Calculated values of elastic constant C44, longitudinal speed of sound, elastic constant C33 and Poisson's ratio across crystals of three elements

The table below lists the calculated elastic constant C44, longitudinal speed of sound, elastic constant C33 and Poisson's ratio of 10 crystals of three elements. All values were obtained with PW91 in VASP.

```
crystal	C44 (GPa)	longitudinal speed of sound (km/s)	C33 (GPa)	Poisson's ratio
SiSn2Pb (P-4m2)	24.6	3.33	58	0.2889
AlB2As3 (I-4m2)	83.5	6.71	204	0.2037
Mg2AsH (P4/mmm)	24.3	5.95	154	0.2322
AlB2N3 (I-4m2)	242.1	13.16	595	0.1963
Si6GeSn (R3m)	47.3	6.60	156	0.2210
AlGa2As3 (I-4m2)	51.2	5.08	100	0.2363
HfSiC2 (P-4m2)	27.2	5.59	275	0.3776
Si7Ge8Sn (P-4m2)	60.6	5.84	122	0.2081
AlGa2Sb3 (I-4m2)	35.8	4.16	74	0.2415
SnPbTe2 (P4/mmm)	15.4	3.28	113	0.2365
```

Among these crystals, AlB2N3 has the highest elastic constant C33 at 595 GPa, while SiSn2Pb has the lowest at 58 GPa. There is a broad tendency for the longitudinal speed of sound to be higher in crystals whose elastic constant C33 is higher.

Compare HfSiC2 with Mg2AsH. The elastic constant C33 is higher for HfSiC2 (275 GPa against 154 GPa), but the longitudinal speed of sound of HfSiC2 is lower (5.59 km/s against 5.95 km/s). SnPbTe2 and AlGa2Sb3 likewise do not follow the pattern: with an elastic constant C33 of 113 GPa, SnPbTe2 lies above AlGa2Sb3 at 74 GPa, but the longitudinal speed of sound of SnPbTe2, 3.28 km/s, is lower than the 4.16 km/s found for AlGa2Sb3.